We calculated the formation energy and maximum zone-centre phonon frequency without LO shift of 19 crystals of three elements with LAK, using VASP, and collect the results here.

```
crystal      structure  formation energy (eV/atom)  max. phonon at Γ, no LO shift (cm⁻¹)
SiGeSn2           P3m1                      0.1354                                   336
Al3Sb2As          P3m1                     -0.3143                                   364
Ca2AuN         Heusler                     -0.3253                                   232
Al2SbAs          P-4m2                     -0.3714                                   364
In3As2P          I-4m2                     -0.4555                                   303
Al4SbAs3          Pmm2                     -0.4722                                   380
MgGeN2            P3m1                     -0.5157                                   834
Al3As2P          I-4m2                     -0.6362                                   438
HfNiGe    half-Heusler                     -0.6919                                   249
HfNiSi    half-Heusler                     -0.7262                                   304
TiPtGe    half-Heusler                     -0.9615                                   254
ScInN2          P4/mmm                     -0.9759                                   521
YGaN2            P-4m2                     -0.9779                                   607
Ca3SbAs           Pmm2                     -1.0014                                   236
HfPtSi    half-Heusler                     -1.0801                                   256
YScN2           P4/mmm                     -1.9142                                   521
K2IBr           P4/mmm                     -1.9529                                   145
BaHF      half-Heusler                     -2.4276                                   758
ZrSiO4           F-43m                     -3.2679                                  1074
```

The maximum zone-centre phonon frequency without LO shift and the formation energy do not show any clear connection across these crystals.